This brief covers 10 crystals that contain mercury. The band gaps in the table come from my r2SCAN+D4 calculations in VASP. I used structures that had already been relaxed with r2SCAN+D3(BJ). Mean atomic masses come from the chemical formulas and are not part of the computed results.

```json
[
  {"crystal": "Hg4Se3S (Cm)", "band gap (eV)": 1.256, "mean atomic mass (u)": 134},
  {"crystal": "Hg4Se3S (Cc)", "band gap (eV)": 1.392, "mean atomic mass (u)": 134},
  {"crystal": "Hg4Se3S (Pm)", "band gap (eV)": 1.241, "mean atomic mass (u)": 134},
  {"crystal": "Hg4Se3S (P-1)", "band gap (eV)": 1.304, "mean atomic mass (u)": 134},
  {"crystal": "HgF (wurtzite)", "band gap (eV)": 0.000, "mean atomic mass (u)": 110},
  {"crystal": "HgF (I4/mmm)", "band gap (eV)": 1.495, "mean atomic mass (u)": 110},
  {"crystal": "Li2MgHgF6 (P4/mmm)", "band gap (eV)": 0.583, "mean atomic mass (u)": 35},
  {"crystal": "HgF (rock salt)", "band gap (eV)": 0.000, "mean atomic mass (u)": 110},
  {"crystal": "HgH3CSO3 (C2/c)", "band gap (eV)": 3.506, "mean atomic mass (u)": 33},
  {"crystal": "HgF (zinc blende)", "band gap (eV)": 0.000, "mean atomic mass (u)": 110}
]
```

The 5 crystals that contain sulfur have a mean band gap of 1.740 eV. The others average 0.416 eV. In this table, the band gap and the mean atomic mass show no clear relation.